This table covers 12 crystals of three elements. Its columns hold the minimum direct gaps, which we obtain from vdW-DF-cx calculations in SIESTA 5.4.2. Before these calculations, we relax the crystal structures with r2SCAN+D3(BJ). The column of mean atomic mass needs no calculation. We read it off the formula.

| crystal | structure | mean atomic mass (u) | minimum direct gap (eV) |
|---|---|---|---|
| ZrMo2O8 | C2/m | 37 | 3.0 |
| AlB7N8 | Imm2 | 13 | 2.8 |
| Hf4Se3S5 | Cm | 93 | 0.8 |
| MgSn5O6 | P4mm | 59 | 1.4 |
| MoSeS | P-3m1 | 69 | 1.1 |
| Bi2SeO5 | Aem2 | 72 | 3.0 |
| Zr3Hf2S10 | C2/m | 63 | 1.0 |
| In6Se5S | Cm | 93 | 0.5 |
| Hf2Se3S | P-3m1 | 104 | 0.7 |
| TeH8C13 | P2/c | 13 | 2.2 |
| H8C13S | P2/c | 9 | 2.5 |
| Mo4Se5S3 | Cm | 73 | 1.4 |

The mean atomic mass hardly separates Bi2SeO5 (72 u) from Mo4Se5S3 (73 u), but the minimum direct gap does, with 3.0 eV against 1.4 eV. The mean atomic mass and the minimum direct gap mostly move in opposite directions in this table.

Compare Bi2SeO5 and TeH8C13. The mean atomic mass of Bi2SeO5 is higher, 72 u against 13 u, but its minimum direct gap is larger: 3.0 eV against 2.2 eV. We find a further counterexample in ZrMo2O8 and H8C13S. The mean atomic mass of ZrMo2O8 is higher (37 u compared with 9 u), but the minimum direct gap of ZrMo2O8 is larger than that of H8C13S, at 3.0 eV against 2.5 eV. Splitting the table, we find a mean minimum direct gap of 1.1 eV among the 7 crystals that contain sulfur and 2.5 eV among the remaining ones.